Listed below are 16 crystals of space group P-3m1 with their shear modulus, mean nearest-neighbour distance, Debye temperature and elastic constant C13, as obtained from PET-OMat-S calculations in UPET 0.3.1.

| crystal | shear modulus (GPa) | mean nearest-neighbour distance (Å) | elastic Debye temperature (K) | C13 (GPa) |
|---|---|---|---|---|
| HfTa2C3 | 189.44 | 2.26 | 540.5 | 176.48 |
| CrMoN2 | 183.59 | 2.08 | 755.2 | 223.28 |
| Ti2VCN2 | 178.87 | 2.11 | 892.9 | 162.60 |
| Ta2MoC3 | 169.19 | 2.22 | 549.5 | 232.51 |
| Zr3HfAl4N8 | 149.66 | 2.14 | 716.0 | 64.03 |
| Ti2CrN3 | 131.94 | 2.10 | 761.4 | 155.79 |
| MnCrP2 | 86.40 | 2.32 | 559.4 | 144.88 |
| Hf4Cr2CN | 71.62 | 2.41 | 336.5 | 98.48 |
| NiPd | 50.70 | 2.53 | 314.1 | 124.58 |
| CrNiAs2 | 49.74 | 2.46 | 354.3 | 89.86 |
| Al6Cu2Ru | 35.83 | 2.51 | 376.0 | 73.08 |
| In2Cu9Sn | 31.71 | 2.72 | 261.0 | 71.85 |
| CaGa2H2 | 31.30 | 1.87 | 370.7 | 20.91 |
| LaAl2As2 | 29.55 | 2.68 | 285.4 | 37.12 |
| CoPtTe2 | 25.27 | 2.68 | 191.5 | 81.17 |
| Ni2Bi3 | 9.46 | 2.75 | 111.7 | 52.27 |

Of all entries, Ti2VCN2 has the highest Debye temperature, at 892.9 K, and Ni2Bi3 the lowest, at 111.7 K. The mean nearest-neighbour distance and the Debye temperature largely run in opposite directions: the higher the Debye temperature, the smaller the mean nearest-neighbour distance in most cases. Against this tendency, the mean nearest-neighbour distance of Zr3HfAl4N8 (2.14 Å) is larger than that of CaGa2H2 (1.87 Å), even though the Debye temperature of Zr3HfAl4N8 (716.0 K) is higher than that of CaGa2H2 (370.7 K). When the table is divided into the 5 crystals that contain nitrogen and the rest, mean values of the Debye temperature of 692.4 K and 355.8 K are found. A similar Debye temperature does not imply a similar mean nearest-neighbour distance, as seen for Al6Cu2Ru (376.0 K, 2.51 Å) and CaGa2H2 (370.7 K, 1.87 Å).